Table: defect formation energy and gap between filled and empty levels for point defects in crystals that contain zirconium

Below are 7 point defects in crystals that contain zirconium with their defect formation energy and gap between filled and empty levels, each calculated in Quantum ESPRESSO 7.5 using PBEsol.

| crystal | crystal structure | defect | defect formation energy (eV) | gap between filled and empty levels (eV) |
|---|---|---|---|---|
| ZrSiC2 | R3m | O interstitial, cell of 29 atoms | -2.56 | 0.93 |
| ZrHf2S6 | – | Zr vacancy, sheet, cell of 35 atoms | 7.31 | 1.17 |
| Zr2HfTiO8 | C222 | O vacancy (next to 1 Hf and 2 Zr), cell of 35 atoms | 6.55 | 0.26 |
| Zr2SiGeS2 | P-4m2 | Ge vacancy, cell of 23 atoms | 2.14 | 0.00 |
| ZrO2 | P2_1/c | O vacancy (3-fold site), cell of 23 atoms | 6.29 | 0.53 |
| Zr4Ru2N | Fd-3m | Ru interstitial, cell of 29 atoms | 4.79 | 0.00 |
| Zr3HfO8 | I-42m | Zr interstitial, cell of 25 atoms | 2.50 | 0.67 |

At the top in defect formation energy stands the Zr vacancy in ZrHf2S6 with 7.31 eV, at the bottom the O interstitial in ZrSiC2 with -2.56 eV. The table shows no consistent connection between gap between filled and empty levels and defect formation energy.

The defect energies use the pure elements as the source and sink of atoms. The defects themselves are neutral.